I calculated the electron affinity, minimum direct gap and ionisation energy of 9 films with (110) faces with HSE06, using VASP 6.6.1, and the table lists the results. The structures used here had been relaxed beforehand with PBEsol, not with the method of the calculations themselves.

```
crystal       crystal structure                    film  electron affinity (eV)  minimum direct gap (eV)  ionisation energy (eV)
GaCuTe2(110)                  –  8 Å, Te at the surface                     3.7                    1.911                   5.263
PbS(110)              rock salt                  12.5 Å                     3.3                    1.601                   4.897
TiC(110)            zinc blende                  11.6 Å                     3.1                    0.918                   3.876
AlN(110)              rock salt                   5.7 Å                     3.5                    1.955                   5.415
TiO2(110)              I4_1/amd                   8.0 Å                     3.8                    4.140                   7.954
BaS(110)              rock salt                  15.7 Å                     1.8                    2.596                   4.375
CaTe(110)             rock salt                  15.6 Å                     2.6                    2.132                   4.722
Pb2SeS(110)              P4/mmm                   9.0 Å                     3.4                    1.222                   4.590
CdO(110)            zinc blende                   9.0 Å                     4.9                    1.611                   6.547
```

I see a general tendency for the ionisation energy to be higher in crystals whose electron affinity is larger. GaCuTe2(110) has a larger electron affinity than AlN(110) (3.7 eV against 3.5 eV), yet its ionisation energy is lower: 5.263 eV against 5.415 eV. Of the crystals listed, CdO(110) has the largest electron affinity, 4.9 eV, and BaS(110) the smallest, 1.8 eV.